The table lists the Young's modulus, minimum optical phonon frequency and elastic constant C13 of 14 crystals of three elements, calculated with PET-OMat-S in UPET.

\begin{tabular}{lrrrr}
\hline
crystal & structure & Young's modulus (GPa) & min. optical phonon at Γ (cm⁻¹) & C13 (GPa) \\
\hline
Y5Ga2N7 & R3m & 94.5 & 34.11 & 71 \\
Ti2Si3C5 & R3m & 222.6 & 88.06 & 104 \\
Fe5SnB2 & I4/mcm & 190.9 & 88.74 & 124 \\
TiNb2Mo3 & P4/mmm & 72.0 & 58.47 & 146 \\
Ag2AuSb & P3m1 & 16.1 & 28.23 & 64 \\
CaTa2O6 & P4\_2/mnm & 201.8 & 41.21 & 106 \\
SiSnC2 & R3m & 283.1 & 175.76 & 58 \\
YIn7N8 & P4/mmm & 233.2 & 58.23 & 114 \\
Ge4SnPb & P3m1 & 62.4 & 31.12 & 22 \\
LaPd2Si3 & P6/mmm & 97.2 & 51.66 & 66 \\
MnNi5Pd6 & P4/mmm & 193.9 & 46.39 & 136 \\
MnHgS2 & P-4m2 & 41.6 & 42.39 & 49 \\
Ga2InSb3 & I-4m2 & 56.9 & 41.39 & 31 \\
WSiN2 & P3m1 & 393.5 & 176.78 & 117 \\
\hline
\end{tabular}

Of the crystals in the table, WSiN2 has the highest Young's modulus, 393.5 GPa, and Ag2AuSb the lowest Young's modulus, 16.1 GPa. On the whole, a higher minimum optical phonon frequency goes with a higher Young's modulus. TiNb2Mo3 and CaTa2O6 depart from this pattern. The minimum optical phonon frequency is higher for TiNb2Mo3 (58.47 cm⁻¹) than for CaTa2O6 (41.21 cm⁻¹), yet the Young's modulus of TiNb2Mo3, at 72.0 GPa, is lower than the 201.8 GPa found for CaTa2O6. Taking the 4 crystals that contain silicon as a group, their mean Young's modulus is 249.1 GPa, against 116.3 GPa for all others. A nearly equal minimum optical phonon frequency, 58.47 cm⁻¹ for TiNb2Mo3 and 58.23 cm⁻¹ for YIn7N8, does not mean a similar Young's modulus. The values are 72.0 GPa and 233.2 GPa.